Table of formation energy, maximum zone-centre phonon frequency without LO shift, minimum optical phonon frequency and minimum direct gap for crystals of four elements

The table lists the formation energy, maximum zone-centre phonon frequency without LO shift, minimum optical phonon frequency and minimum direct gap of 13 crystals of four elements. All values were calculated with PBEsol in the unnamed code.

```
crystal      structure  formation energy (eV/atom)  max. phonon at Γ, no LO shift (cm⁻¹)  min. optical phonon at Γ (cm⁻¹)  minimum direct gap (eV)
AlB5As2P4           Cm                      -0.176                                787.05                           145.90                     1.33
HfTiPb2O6          R3m                      -2.467                                802.30                           -65.23                     2.73
RbKNb2O6        P4/mmm                      -2.557                                822.68                          -224.24                     1.53
Ba2HfPbO6       P4/mmm                      -2.587                                699.80                            71.56                     0.82
ZrHfSn2O6       P4/mmm                      -2.400                                769.31                          -182.83                     1.69
ZrHfTi2O8           Cm                      -3.297                                849.23                            94.37                     3.42
LiAgB2Se4          I-4                      -0.318                                596.74                            54.18                     2.00
CaCdSn2P4          I-4                      -0.243                                342.25                            56.11                     0.76
Mg2Cd2Te3Se         C2                      -0.667                                272.10                            41.40                     1.37
Tl2HgSiTe4       I-42m                      -0.179                                320.81                            19.88                     0.37
NaTaSO2         P4/mmm                      -2.090                                499.07                          -133.54                     1.38
SiGe2PbO8         Cmm2                      -1.672                                805.40                            95.71                     0.76
Ba2ScAl3O8          P3                      -3.099                                950.45                           -65.53                     3.90
```

- Of all the crystals, Ba2ScAl3O8 has the largest minimum direct gap. It is 3.90 eV. At the other end stands Tl2HgSiTe4, with 0.37 eV.
- Crystals with a larger minimum direct gap mostly have a lower formation energy.
- The trend fails for LiAgB2Se4 and Ba2HfPbO6. Their minimum direct gap values are 2.00 eV and 0.82 eV. Their formation energy values are -0.318 eV/atom and -2.587 eV/atom. The formation energy of LiAgB2Se4 is higher, although its minimum direct gap is larger.
- A similar minimum direct gap does not mean a similar formation energy. Mg2Cd2Te3Se and NaTaSO2 show this. Their minimum direct gap values are 1.37 eV and 1.38 eV. Their formation energy values are -0.667 eV/atom and -2.090 eV/atom.

A minus sign in the frequency column marks an imaginary frequency. The table contains at least one such entry. This tells us that the structure is not stable in this form.